The table below lists the mean nearest-neighbour distance, band gap and electron affinity of 19 films with (11-20) faces. All values were calculated with PBEsol using VASP.

| crystal | crystal structure | film | mean nearest-neighbour distance (Å) | band gap (eV) | electron affinity (eV) |
|---|---|---|---|---|---|
| Ca4Sb2Se(11-20) | P-6m2 | 5.0 Å | 2.88 | 0.74 | 2.38 |
| MgO(11-20) | wurtzite | 5.0 Å | 1.92 | 2.79 | 2.63 |
| BaZrS3(11-20) | P3m1 | 8.9 Å | 2.56 | 1.62 | 2.77 |
| KGdS2(11-20) | R-3m | 8.1 Å | 2.75 | 1.65 | 2.89 |
| Sn3Te2Se(11-20) | P-3m1 | 4.4 Å | 2.83 | 0.96 | 3.75 |
| CdS(11-20) | wurtzite | 4.1 Å | 2.45 | 2.37 | 3.78 |
| Al5Sb4As(11-20) | R3m | 4.3 Å | 2.56 | 1.45 | 3.80 |
| ZnCd2Te2Se(11-20) | P3m1 | 6.6 Å | 2.60 | 1.50 | 3.85 |
| ZnCdHgTe3(11-20) | P3m1 | 6.7 Å | 2.68 | 1.27 | 3.86 |
| Ga2In2Sb3P(11-20) | – | 9 Å, P at the surface | 2.54 | 1.07 | 3.92 |
| Ga4CdAs4S(11-20) | R3m | 8.0 Å | 2.41 | 1.21 | 3.95 |
| Zn5Si5C5S3O2(11-20) | – | 8 Å, O at the surface | 1.92 | 0.49 | 4.07 |
| Ge4SnTe4Se(11-20) | R3m | 8.4 Å | 2.74 | 0.53 | 4.11 |
| Ga3AlN4(11-20) | P3m1 | 4.7 Å | 1.86 | 1.44 | 4.13 |
| Sn2SbBr(11-20) | P-6m2 | 4.3 Å | 2.91 | 0.29 | 4.22 |
| Ga2CuAgO4(11-20) | P-6m2 | 4.5 Å | 1.87 | 0.46 | 4.30 |
| BiSb(11-20) | R3m | 6.7 Å | 2.86 | 0.18 | 4.35 |
| Ga2In3As5(11-20) | R3m | 6.3 Å | 2.52 | 0.32 | 4.65 |
| AlIn3N4(11-20) | P3m1 | 8.6 Å | 2.01 | 0.62 | 4.77 |

Of all the crystals listed, AlIn3N4(11-20) has the largest electron affinity, at 4.77 eV. The smallest electron affinity belongs to Ca4Sb2Se(11-20), at 2.38 eV. The band gap and the electron affinity tend to move in opposite directions: where the band gap is larger, the electron affinity is mostly smaller. The tendency is not without exceptions. Compare ZnCd2Te2Se(11-20) with Ca4Sb2Se(11-20): the band gap of ZnCd2Te2Se(11-20), 1.50 eV, is larger than the 0.74 eV of Ca4Sb2Se(11-20), and yet the electron affinity of ZnCd2Te2Se(11-20), 3.85 eV, is larger than that of Ca4Sb2Se(11-20), 2.38 eV. The tendency does not hold for Ga3AlN4(11-20) and Sn3Te2Se(11-20) either. Of the two, Ga3AlN4(11-20) has the larger band gap, 1.44 eV against 0.96 eV for Sn3Te2Se(11-20), while its electron affinity, 4.13 eV, is larger than the 3.75 eV found for Sn3Te2Se(11-20).